Elastic constant C11, minimum direct gap and shear modulus for crystals of space group Fm-3m

We calculated the elastic constant C11, minimum direct gap and shear modulus of 8 crystals of space group Fm-3m with PBE, using Quantum ESPRESSO. The values are collected below.

```
crystal    C11 (GPa)  minimum direct gap (eV)  shear modulus (GPa)
Sr6BiPN2         101                      0.4                 38.0
Sr6BiAsN2         98                      0.4                 37.6
Cs2NaInF6         51                      5.3                 17.2
Cs2NaBiF6         49                      5.2                 15.2
Ag2SiF6           41                      2.7                  6.8
K2SiF6            32                      7.2                  9.2
Rb2SiF6           27                      7.0                  7.7
Cs2SiF6           24                      6.9                  6.0
```

Sr6BiPN2 has the highest elastic constant C11, at 101 GPa. Cs2SiF6 has the lowest, at 24 GPa. There is a general tendency for the shear modulus to be higher in crystals where the elastic constant C11 is higher. The tendency does not hold for Ag2SiF6 and K2SiF6. With an elastic constant C11 of 41 GPa against 32 GPa, Ag2SiF6 still has a shear modulus of 6.8 GPa, which is lower than the 9.2 GPa of K2SiF6. Among the 3 crystals that contain bismuth, the elastic constant C11 averages 83 GPa. The other crystals average 35 GPa.